The numbers below are calculated, not measured. They give bulk modulus, longitudinal speed of sound and transverse speed of sound for 8 crystals of space group C2/c, from PET-OMat-S runs in UPET 0.3.1.

```
crystal    bulk modulus (GPa)  longitudinal speed of sound (km/s)  transverse speed of sound (km/s)
Na3BSe3                 15.60                               3.113                               1.9
AgAuPt                 146.09                               3.429                               1.4
Sr2MnO3                 67.81                               4.872                               2.6
FeAs4                   95.41                               5.301                               3.1
V2S5                    62.92                               5.875                               3.5
CdNiSi2O6               96.32                               5.982                               3.4
ZnNiSi2O6               90.59                               6.361                               3.7
Sc2AlN3                208.78                               9.899                               6.0
```

Of all these crystals, Sc2AlN3 has the highest longitudinal speed of sound and Na3BSe3 the lowest. The values are 9.899 km/s and 3.113 km/s. Crystals with a higher longitudinal speed of sound mostly have a higher transverse speed of sound as well. It's a tendency, not a rule. It doesn't hold for every pair. AgAuPt has a longitudinal speed of sound of 3.429 km/s and Na3BSe3 one of 3.113 km/s. Still, the transverse speed of sound of AgAuPt (1.4 km/s) is lower than that of Na3BSe3 (1.9 km/s).